Crystals of space group Pm-3m compared by Poisson's ratio, Young's modulus and effective electron mass

Take 11 crystals of space group Pm-3m. Their Poisson's ratio, Young's modulus and effective electron mass, as listed below, were obtained from PBEsol calculations in Quantum ESPRESSO 7.5.

```
crystal   Poisson's ratio  Young's modulus (GPa)  electron mass (mₑ)
Li4H3I             0.2026                  46.22               0.611
K4ClF3             0.2684                  36.91               0.524
RbK3F4             0.2778                  43.66               0.518
K4IF3              0.2653                  27.07               0.500
Rb4ClF3            0.2793                  29.93               0.473
Na4IF3             0.2572                  39.01               0.447
Na4HI3             0.2628                  24.10               0.421
Sr3PCl3            0.2384                  58.50               0.414
Rb4BrCl3           0.2835                  20.42               0.405
CsK3Br4            0.2909                  18.48               0.381
KLi3Br4            0.2603                  33.01               0.360
```

- Now compare the Poisson's ratio with the Young's modulus. Crystals whose Poisson's ratio is higher mostly have a lower Young's modulus. This is a tendency, not a strict rule.
- Not every pair follows this. For RbK3F4, the Poisson's ratio is 0.2778, above the 0.2628 of Na4HI3. But the Young's modulus of RbK3F4 is 43.66 GPa, which is higher than the 24.10 GPa of Na4HI3.
- Now split the table. 3 crystals contain rubidium. Their mean Poisson's ratio is 0.2802. The others average 0.2557.
- In the table, CsK3Br4 has the highest Poisson's ratio. That value is 0.2909. At the other end sits Li4H3I, with 0.2026.